Point defects in crystals that contain aluminium: defect formation energy, maximum shift of a host atom and maximum gap near the Fermi level

The table lists defect formation energy, maximum shift of a host atom and maximum gap near the Fermi level for 8 point defects in crystals that contain aluminium. I calculated all values with PBEsol in the unnamed code.

```
crystal     crystal structure                                               defect  defect formation energy (eV)  max. shift of a host atom (Å)  max. gap near the Fermi level (eV)
Ba3AlAs3                 Cmce                    Cu interstitial, cell of 29 atoms                           1.0                            0.7                               0.616
AlGa2InAs4              P-4m2                         In vacancy, cell of 63 atoms                           2.7                            0.4                               0.379
ScAl2InN4                P3m1                  In-on-Sc antisite, cell of 32 atoms                           3.6                            0.1                               1.401
Al2Ga2GeO8               C2/m  O vacancy (next to 1 Al and 2 Ga), cell of 38 atoms                           4.0                            0.2                               3.248
AlGa2InO6                  R3            O vacancy (site 1 of 2), cell of 39 atoms                           4.1                            0.5                               2.030
ScAl3O6                    Cm  O vacancy (next to 3 Al and 1 Sc), cell of 29 atoms                           6.6                            0.3                               2.068
TaVAl2O8                   Cm           Al vacancy (site 1 of 2), cell of 35 atoms                          12.7                            0.3                               1.834
TaAlO4                   P2/c                         Ta vacancy, cell of 23 atoms                          17.4                            0.3                               3.158
```

A larger maximum gap near the Fermi level tends to go with a higher defect formation energy, though not in every case. One exception: the O vacancy in Al2Ga2GeO8 has a larger maximum gap near the Fermi level than the Al vacancy in TaVAl2O8, 3.248 eV against 1.834 eV, but its defect formation energy is lower, 4.0 eV against 12.7 eV.

The defect formation energy is highest for the Ta vacancy in TaAlO4, with 17.4 eV, and lowest for the Cu interstitial in Ba3AlAs3, with 1.0 eV. Mean defect formation energy: 9.0 eV for the 5 crystals that contain oxygen, 2.4 eV for the rest.

The defects are neutral, and their energies are for atoms exchanged with the pure elements.